This entry lists 9 films that contain oxygen together with their surface energy, minimum direct gap and ionisation energy, which I obtained from r2SCAN+D3(BJ)-ATM calculations in the unnamed code.

| crystal | crystal structure | film | surface energy (J/m²) | minimum direct gap (eV) | ionisation energy (eV) |
|---|---|---|---|---|---|
| ThSiO4(110) | I4_1/amd | 5.0 Å | 1.352 | 4.37 | 7.1 |
| Sc2TaNbO8(010) | Cmmm | 3.5 Å | 1.184 | 2.77 | 6.7 |
| GaCuO2(10-10) | P6_3/mmc | 5.2 Å | 0.988 | 1.79 | 5.0 |
| SrTa2O6(11-20) | P-31m | 5.3 Å | 0.958 | 4.92 | 6.9 |
| HfSiO4(110) | I4_1/amd | 9.3 Å | 1.652 | 5.08 | 8.2 |
| SrCa4O5(010) | C2/m | 3.4 Å | 1.390 | 2.68 | 3.8 |
| ZrO2(110) | P2_1/c | 3.6 Å | 1.341 | 4.26 | 6.7 |
| YNbO4(010) | C2/c | 16.4 Å | 1.450 | 3.91 | 7.4 |
| Li2O(311) | antifluorite | 18.0 Å | 1.932 | 3.28 | 4.3 |

There is a tendency for the minimum direct gap to be larger in crystals whose ionisation energy is higher, but it does not hold for every pair. Compare YNbO4(010) with SrTa2O6(11-20): the first has the higher ionisation energy (7.4 eV against 6.9 eV) and still the smaller minimum direct gap (3.91 eV against 4.92 eV). In this set the minimum direct gap is smallest for GaCuO2(10-10) (1.79 eV) and largest for HfSiO4(110) (5.08 eV).